For 9 crystals of space group R3m, the table gives the volume per atom and density. These values come from calculations with PET-OMat-S, carried out in UPET. The column for mean atomic mass is determined by the formula alone, not by the calculations.

```
crystal     volume per atom (Å³)  density (g/cm³)  mean atomic mass (u)
Si6GeC7                    10.72              3.6                    23
ZnAlGaO4                   10.69              5.0                    32
B4Sb2AsN                   14.45              5.4                    47
Hf2WSiO8                   26.44              3.6                    58
PbTiO3                     12.95              7.8                    61
CdSnSeS                    24.50              5.8                    86
Li3Zr2Ir3B                 14.16             10.3                    88
BiP                        26.26              7.6                   120
BiSb                       34.31              8.0                   165
```

If we compare the volume per atom with the mean atomic mass, we find that the two rise together for the most part. One exception is Hf2WSiO8 compared with Li3Zr2Ir3B. Although the volume per atom of Hf2WSiO8 is larger, at 26.44 Å³ against 14.16 Å³, its mean atomic mass of 58 u is lower than the 88 u of Li3Zr2Ir3B. Hf2WSiO8 and BiP have nearly the same volume per atom, 26.44 Å³ and 26.26 Å³, yet their mean atomic masses differ clearly: 58 u against 120 u. Of all the crystals listed, BiSb has the largest volume per atom (34.31 Å³) and ZnAlGaO4 the smallest (10.69 Å³). A calculation of this kind does not establish that each crystal can be made, and some of these are known only on paper.